The following table holds calculated c-axis product of resistivity and mean free path, density, density of states near the Fermi level and Drude plasma energy for 12 crystals of space group P-3m1. The unnamed code was used with PBEsol for all of them.

```
crystal	c-axis product of resistivity and mean free path (×10⁻¹⁶ Ω m²)	density (g/cm³)	DOS within 0.2 eV of the Fermi level (states/eV per atom)	Drude plasma energy (eV)
CaAl2Ge2	92.4	3.8	0.12	2.03
SrAl2Ge2	177.9	4.2	0.12	1.71
LaAl2As2	17.8	5.2	0.59	5.15
LiTiTe2	64.6	5.8	0.57	2.78
SrSn2Sb2	65.7	5.8	0.56	3.15
Al3Ni2Ru	10.2	6.8	0.52	5.07
NbAl2Ru3	17.4	8.9	0.45	3.72
CuRh	7.9	10.9	1.10	6.19
TaMoC2	9.3	11.5	0.56	4.96
Ag2AuSb	12.1	11.6	0.33	7.74
WMoC2	15.4	12.2	0.33	4.22
Hf2NbN3	9.3	12.3	0.33	8.21
```

SrAl2Ge2 has the largest c-axis product of resistivity and mean free path, with 177.9 ×10⁻¹⁶ Ω m². CuRh has the smallest, with 7.9 ×10⁻¹⁶ Ω m². As a rule, a higher Drude plasma energy goes with a smaller c-axis product of resistivity and mean free path in this table. Compare Ag2AuSb with TaMoC2. Ag2AuSb has a Drude plasma energy of 7.74 eV, TaMoC2 one of 4.96 eV. Still, Ag2AuSb has a larger c-axis product of resistivity and mean free path, with 12.1 ×10⁻¹⁶ Ω m² against 9.3 ×10⁻¹⁶ Ω m².